## Calculated surface energy and mean nearest-neighbour distance for films with (010) faces

For 8 films with (010) faces we have calculated the surface energy and mean nearest-neighbour distance with PBEsol, using VASP, and the results are collected in the following table.

| crystal | crystal structure | film | surface energy (J/m²) | mean nearest-neighbour distance (Å) |
|---|---|---|---|---|
| TaNbSb2(010) | Imm2 | 11.1 Å | 1.938 | 2.7497 |
| CuAgS(010) | Cmcm | 13.5 Å | 0.422 | 2.2654 |
| TiNiSi(010) | Pnma | 5.4 Å | 2.809 | 2.3427 |
| IrRuO4(010) | Cmmm | 6.3 Å | 1.462 | 1.9357 |
| HfSiO4(010) | Cmmm | 6.5 Å | 1.102 | 1.8257 |
| CoAs2(010) | P2_1/c | 8.7 Å | 1.475 | 2.2660 |
| TaVO5(010) | P2_1/m | 3.7 Å | 0.533 | 1.7661 |
| Al2B2SbAs3(010) | Cm | 3.7 Å | 0.587 | 2.1315 |

The table suggests that the surface energy generally follows the mean nearest-neighbour distance: crystals whose mean nearest-neighbour distance is larger mostly have a surface energy that is higher too. The tendency does not hold for CuAgS(010) and HfSiO4(010). With a larger mean nearest-neighbour distance (2.2654 Å against 1.8257 Å), CuAgS(010) still has a lower surface energy (0.422 J/m² against 1.102 J/m²). Compare CuAgS(010) with CoAs2(010): their mean nearest-neighbour distance is almost the same, 2.2654 Å against 2.2660 Å, while their surface energy stands well apart, 0.422 J/m² against 1.475 J/m².